For 15 crystals of three elements we have calculated the elastic constant C44 and elastic constant C33 with PBEsol, using the unnamed plane-wave code, and the results are collected in the following table.

```
crystal,structure,C44 (GPa),C33 (GPa)
Ta3Nb2N5,P-6m2,246.94,838.23
AlCo2W,P4/mmm,184.26,365.63
TiCuRu2,P4/mmm,155.78,266.55
TaRh6Mo,P-6m2,133.47,568.76
TiVO4,P-42_1m,119.18,457.98
NbWMo2,P4/mmm,100.11,475.98
Mg3SeO6,R-3,84.85,229.48
GaAlP2,P-4m2,62.56,130.99
GaAlN2,R3m,44.38,419.17
TiCuAg,P3m1,40.57,215.02
Cu2PS4,I-42m,29.49,75.47
MgCdS2,P-3m1,17.87,164.22
BaNiCu2,R3m,8.58,104.59
Tl3BiSe3,R3m,8.36,26.26
AsH4F,P6_3mc,0.73,4.05
```

On the whole, the elastic constant C44 is higher where the elastic constant C33 is higher. This is a tendency, not a strict law. The tendency does not hold for NbWMo2 and AlCo2W. Here the crystal with the higher elastic constant C33, NbWMo2 (475.98 GPa against 365.63 GPa), has the lower elastic constant C44: 100.11 GPa against 184.26 GPa.